Crystals of space group Amm2 that contain phosphorus: bulk modulus, estimated Vickers hardness and longitudinal speed of sound

Below are bulk modulus, estimated Vickers hardness and longitudinal speed of sound for 7 crystals of space group Amm2 that contain phosphorus. The values come from PET-OMAD-S calculations run in UPET 0.3.1.

```
crystal     bulk modulus (GPa)  estimated Vickers hardness (GPa)  longitudinal speed of sound (km/s)
Ga2In2SbP3                  62                               4.5                                4.55
Ga4Sb3P                     54                               4.4                                4.16
Al4Sb3P                     57                               4.3                                4.92
Al4As3P                     71                               5.6                                5.96
Al2In2SbP3                  64                               4.5                                4.99
Al4AsP3                     79                               6.1                                6.98
Al2Ga2Sb3P                  56                               4.3                                4.51
```

Sorting by longitudinal speed of sound brings out a trend. A higher longitudinal speed of sound generally means a higher bulk modulus. Al4Sb3P and Ga2In2SbP3 go against this. Al4Sb3P has the higher longitudinal speed of sound (4.92 km/s against 4.55 km/s), yet its bulk modulus is lower: 57 GPa against 62 GPa. Split the table into the 3 crystals that contain gallium and the rest. The mean bulk modulus is 57 GPa in the first group and 68 GPa in the second.

Such calculations leave open whether all of these crystals can be made. Some of them exist only on paper.